Below are 8 crystals of space group Fd-3m with their bulk modulus and elastic constant C44, each calculated in MACE 0.3.16 using MACE-MPA-0+D3(BJ).

```
crystal	bulk modulus (GPa)	C44 (GPa)
CO2	296.45	216
La2Si2O7	207.45	110
Sr2Ta2O7	145.72	100
Ta2Zn2O7	146.38	63
Ba2Ta2O7	144.33	94
SiO2	148.09	82
SnO2	64.89	18
GeO2	102.58	47
```

The elastic constant C44 ranges from 18 GPa for SnO2 to 216 GPa for CO2. A higher elastic constant C44 mostly goes with a higher bulk modulus. Exceptions exist, among them Sr2Ta2O7 and SiO2. The elastic constant C44 of Sr2Ta2O7 is higher (100 GPa versus 82 GPa), while its bulk modulus is lower (145.72 GPa versus 148.09 GPa). Compare also Ba2Ta2O7 with Ta2Zn2O7: the higher elastic constant C44 belongs to Ba2Ta2O7 at 94 GPa, against 63 GPa for Ta2Zn2O7, yet Ba2Ta2O7 has the lower bulk modulus, 144.33 GPa against 146.38 GPa.